# Lattice parameter a and band gap in crystals of space group P3m1 that contain tellurium

I calculated the lattice parameter a and band gap of 7 crystals of space group P3m1 that contain tellurium with r2SCAN+SOC in the unnamed plane-wave code, and the table below lists the results. I did not calculate the mean atomic mass. It comes from the chemical formula alone.

```
crystal      mean atomic mass (u)  a (Å)  band gap (eV)
NiTeSe                      88.42   3.71           0.00
MgCd5Te3Se3                100.51   4.47           0.60
PdTeSe                     104.33   3.92           0.00
ZnCd2Te3                   112.17   4.53           0.90
CdHgTeS                    118.16   4.40           0.00
PtTeSe                     133.88   3.90           0.00
MgPb5Te3Se3                140.00   4.31           0.56
```

- I see the lattice parameter a and the band gap rising together in most cases: a crystal with a larger lattice parameter a usually has a larger band gap.
- Compare CdHgTeS with MgPb5Te3Se3: the first has the larger lattice parameter a (4.40 Å against 4.31 Å) and still the smaller band gap (0.00 eV against 0.56 eV).
- Along NiTeSe 3.71 Å, PdTeSe 3.92 Å, PtTeSe 3.90 Å I see no steady trend in the lattice parameter a.